**Selected sheets that contain tin and their calculated electron affinity, mean nearest-neighbour distance, ionisation energy and minimum direct gap**

This table gives calculated values of the electron affinity, mean nearest-neighbour distance, ionisation energy and minimum direct gap for 7 sheets that contain tin. The calculations used PBE+D3(BJ) and were carried out in SIESTA.

```json
[
  {"crystal": "SnSe2", "form": "2 layers", "electron affinity (eV)": 5.3, "mean nearest-neighbour distance (Å)": 2.759, "ionisation energy (eV)": 5.97, "minimum direct gap (eV)": 0.9},
  {"crystal": "HgSnBr6", "form": "single layer", "electron affinity (eV)": 5.0, "mean nearest-neighbour distance (Å)": 2.692, "ionisation energy (eV)": 6.73, "minimum direct gap (eV)": 1.7},
  {"crystal": "CdSnBr6", "form": "single layer", "electron affinity (eV)": 5.0, "mean nearest-neighbour distance (Å)": 2.686, "ionisation energy (eV)": 6.85, "minimum direct gap (eV)": 1.8},
  {"crystal": "MgSnBr6", "form": "single layer", "electron affinity (eV)": 5.0, "mean nearest-neighbour distance (Å)": 2.671, "ionisation energy (eV)": 6.92, "minimum direct gap (eV)": 1.9},
  {"crystal": "ZnSnBr6", "form": "single layer", "electron affinity (eV)": 5.0, "mean nearest-neighbour distance (Å)": 2.639, "ionisation energy (eV)": 6.80, "minimum direct gap (eV)": 1.8},
  {"crystal": "SnS2", "form": "4 layers", "electron affinity (eV)": 5.3, "mean nearest-neighbour distance (Å)": 2.610, "ionisation energy (eV)": 6.53, "minimum direct gap (eV)": 1.6},
  {"crystal": "SnO2", "form": "single layer", "electron affinity (eV)": 6.0, "mean nearest-neighbour distance (Å)": 2.145, "ionisation energy (eV)": 8.45, "minimum direct gap (eV)": 2.8}
]
```

The values of the ionisation energy span the interval between 5.97 eV, found for SnSe2, and 8.45 eV, found for SnO2. The minimum direct gap and the ionisation energy vary largely in the same direction: a larger minimum direct gap usually coincides with a higher ionisation energy.